Below are the minimum direct gaps for 9 crystals that contain lead, calculated with SCAN as implemented in VASP. Before these calculations, all structures had been relaxed with PBE. The mean atomic mass does not depend on the calculations at all, as it is fixed by the formula.

| crystal | structure | minimum direct gap (eV) | mean atomic mass (u) |
|---|---|---|---|
| Al2SnPbO6 | R3 | 2.6 | 47.59 |
| TiSnPb2O6 | P4mm | 2.5 | 67.70 |
| ZnPb3Se4 | R-3m | 0.5 | 125.36 |
| Ba4PbO5 | I4/mmm | 1.4 | 83.65 |
| ScPb2SbO6 | Fm-3m | 3.0 | 67.71 |
| ZnPb2S3 | I4/mmm | 1.3 | 95.99 |
| ZrTiPb2O6 | P4mm | 3.2 | 64.95 |
| PbTiO3 | I4/m | 2.7 | 60.61 |
| HfAl2PbO6 | Imm2 | 3.8 | 53.56 |

The mean atomic mass and the minimum direct gap broadly run against each other here: where the first is higher, the second is usually smaller. The trend breaks for ZrTiPb2O6 relative to Al2SnPbO6, where a higher mean atomic mass (64.95 u rather than 47.59 u) comes with a minimum direct gap that is larger, namely 3.2 eV rather than 2.6 eV. Of all the entries, HfAl2PbO6 shows the largest minimum direct gap (3.8 eV) and ZnPb3Se4 the smallest (0.5 eV).

Whether all of these crystals can actually be made is not something these calculations can answer, and some have so far existed only on paper.